### Results for single layers: work function and net spin moment per atom

This table collects the work function and net spin moment per atom of 8 single layers. The values come from PBEsol calculations carried out in GPAW with local orbitals.

```
crystal   work function (eV)  net moment per atom (μB)
HfVTe4                  4.76                      0.24
Mo3Se2S4                5.28                      0.07
VCl3                    5.56                      0.50
HfVS4                   5.81                      0.17
Ta2VS6                  6.02                      0.12
VS2                     6.03                      0.22
TaV2S6                  6.03                      0.14
HfVO4                   6.12                      0.17
```

At the two ends of the range in net spin moment per atom stand VCl3, with 0.50 μB, and Mo3Se2S4, with 0.07 μB. No clear relation between net spin moment per atom and work function is apparent in this table.